# Table of maximum atomic spin moment and gap between filled and empty levels for point defects in crystals that contain oxygen

Here we compare 11 point defects in crystals that contain oxygen. For each one the table gives the maximum atomic spin moment and gap between filled and empty levels. The values come from LDA calculations in SIESTA 5.4.2. The crystal structures come from an earlier relaxation with HSE06.

```
crystal   crystal structure                                      defect  max. spin moment of an atom (μB)  gap between filled and empty levels (eV)
SiO2               P4_12_12                                     6.25% C                             1.667                                     1.779
ScTaO4                 P2/c                                    12.5% Ir                             1.003                                     0.000
TaNO                   C2/m                  Ir-doped, cell of 36 atoms                             0.813                                     0.255
Ga4CdO7                C2/c  Ga vacancy (site 2 of 2), cell of 23 atoms                             0.810                                     0.000
HfO2               P4_2/nmc                  Rh-doped, cell of 24 atoms                             0.631                                     0.264
MgAl2O4                Cmcm                   P-doped, cell of 70 atoms                             0.532                                     0.714
Ca2Ta2O7              Fd-3m                   P-doped, cell of 44 atoms                             0.508                                     0.000
AuPO4                  C2/c                  Sn-doped, cell of 36 atoms                             0.491                                     0.405
LiNbO3                  R3c                  In-doped, cell of 40 atoms                             0.469                                     0.174
Ta3NbO10                 P1  Ta vacancy (site 1 of 3), cell of 27 atoms                             0.446                                     0.960
Sr4SnO6                R-3c                  Bi-doped, cell of 44 atoms                             0.158                                     0.090
```

At the top of the maximum atomic spin moment scale stands SiO2 with 6.25% C, with 1.667 μB. At the bottom stands Bi-doped Sr4SnO6, with 0.158 μB. In this table the gap between filled and empty levels and the maximum atomic spin moment show no clear relation.